**Survey of formation energy and mean nearest-neighbour distance across crystals that contain sulfur**

This section reports calculated formation energy and mean nearest-neighbour distance for 10 crystals that contain sulfur. All values come from PBEsol calculations carried out in CP2K.

```
crystal      structure  formation energy (eV/atom)  mean nearest-neighbour distance (Å)
Sr2MgSO6         Fm-3m                       -2.23                               1.9403
CdS2              Pa-3                       -0.38                               2.2853
Zn3Te2S           P3m1                       -0.48                               2.4848
PtSnSe2S2         Imm2                       -0.40                               2.4756
HfGeS4          I4_1/a                       -0.89                               2.3459
Nb2S5             C2/m                       -0.65                               2.2688
Ge3SnTeSe2S       Pmm2                       -0.29                               2.7303
Cd3Te2S           P3m1                       -0.41                               2.6877
NbVMo2S8          P2/m                       -0.80                               2.3696
KVSO2             P4mm                       -1.76                               2.0799
```

The mean nearest-neighbour distance and the formation energy broadly rise together: entries whose mean nearest-neighbour distance is larger mostly have a formation energy that is higher too. An exception is Zn3Te2S compared with CdS2: although the mean nearest-neighbour distance of Zn3Te2S is larger (2.4848 Å against 2.2853 Å), its formation energy is lower (-0.48 eV/atom against -0.38 eV/atom). In terms of mean nearest-neighbour distance, Ge3SnTeSe2S (2.7303 Å) and Sr2MgSO6 (1.9403 Å) mark the two ends of the range.